**Computed net spin moment per atom and degree of spin polarisation near the Fermi level for crystals of four elements**

The table lists the net spin moment per atom and degree of spin polarisation near the Fermi level of 19 crystals of four elements, calculated with MS2 in VASP. The structures used here are those obtained from an earlier relaxation with PBEsol. The mean atomic mass column follows from the formulas and is not an outcome of the calculations.

\begin{tabular}{lrrr}
\hline
crystal & net moment per atom (μB) & mean atomic mass (u) & degree of spin polarisation (\%) \\
\hline
MnGa2SnO6 (P-6m2) & 0.4 & 41 & 14.6 \\
FeNiPdRh (Pmmm) & 1.3 & 81 & 13.3 \\
BaNbMnAs2 (I-4m2) & 0.4 & 87 & 40.7 \\
MnCoNi3Pd3 (P-4m2) & 1.1 & 76 & 44.1 \\
La2TiGaO6 (P4/mmm) & 0.1 & 49 & 61.6 \\
MnFe2CoB2 (Cm) & 0.9 & 41 & 15.5 \\
Mn2Ni4HgSi (R-3m) & 1.1 & 72 & 27.4 \\
MnGa2PbO6 (P-6m2) & 0.4 & 50 & 24.7 \\
CoNiCuPt (Pmmm) & 0.8 & 94 & 42.7 \\
Ba2TaRuO6 (P4/mmm) & 0.1 & 65 & 70.6 \\
ZnCrFeHg (P4mm) & 1.4 & 93 & 24.7 \\
AlCoNiPt (Pmmm) & 0.5 & 85 & 63.0 \\
HfCrCN (R3m) & 0.7 & 64 & 51.8 \\
Mn3Pd3AsP2 (P-6) & 1.2 & 69 & 2.1 \\
FeCoNiPd (Pmmm) & 1.5 & 70 & 19.4 \\
La2VFeS6 (Fm-3m) & 0.1 & 58 & 99.2 \\
FeCoNiPt (Pmmm) & 1.5 & 92 & 6.4 \\
CoNiPtRu (Pmmm) & 1.1 & 103 & 0.3 \\
Mn3Ni3AsP2 (P-6) & 0.8 & 53 & 25.4 \\
\hline
\end{tabular}

In terms of degree of spin polarisation near the Fermi level, La2VFeS6 (99.2 %) and CoNiPtRu (0.3 %) mark the two ends of the range. Crystals with a higher degree of spin polarisation near the Fermi level tend to have a smaller net spin moment per atom. The tendency does not hold for MnCoNi3Pd3 compared with MnGa2SnO6. Although the degree of spin polarisation near the Fermi level of MnCoNi3Pd3 is higher, 44.1 % as opposed to 14.6 %, its net spin moment per atom of 1.1 μB is larger than the 0.4 μB of MnGa2SnO6.

Not all of the crystals considered here are necessarily obtainable, as calculations of this kind cannot show this. Some exist only as computed structures.